This entry collects density, volume per atom and formation energy for 10 crystals that contain indium. The values come from PET-MAD-S 1.6 calculations carried out in UPET 0.3.1.

| crystal | structure | density (g/cm³) | volume per atom (Å³) | formation energy (eV/atom) |
|---|---|---|---|---|
| InHF2 | P4/mmm | 3.94 | 16.2 | -1.76 |
| In5Sb4As | Imm2 | 5.62 | 33.6 | -0.26 |
| InAgSn | half-Heusler | 7.29 | 25.9 | 0.13 |
| Zr2InC | P6_3/mmc | 6.94 | 18.5 | -0.86 |
| Al2InP2N | P3m1 | 3.64 | 18.6 | -0.39 |
| Li3In2 | R-3m | 4.39 | 18.9 | -0.38 |
| In7Sb | P-6m2 | 7.23 | 26.6 | 0.04 |
| AlInAs2 | Ima2 | 4.74 | 25.5 | -0.48 |
| In3W | Fm-3m | 10.59 | 20.7 | 0.87 |
| AlIn3N4 | Pm | 6.28 | 14.1 | -0.44 |

- The highest formation energy here belongs to In3W (0.87 eV/atom), and the lowest to InHF2 (-1.76 eV/atom).
- The volume per atom and the formation energy tend to go up and down together across the table.
- In3W and In5Sb4As run against this trend. The formation energy of In3W is higher (0.87 eV/atom versus -0.26 eV/atom), while its volume per atom is smaller (20.7 Å³ versus 33.6 Å³).
- Al2InP2N and AlInAs2 also run against the trend: Al2InP2N has the higher formation energy (-0.39 eV/atom against -0.48 eV/atom), yet its volume per atom of 18.6 Å³ is smaller than that of AlInAs2 (25.5 Å³).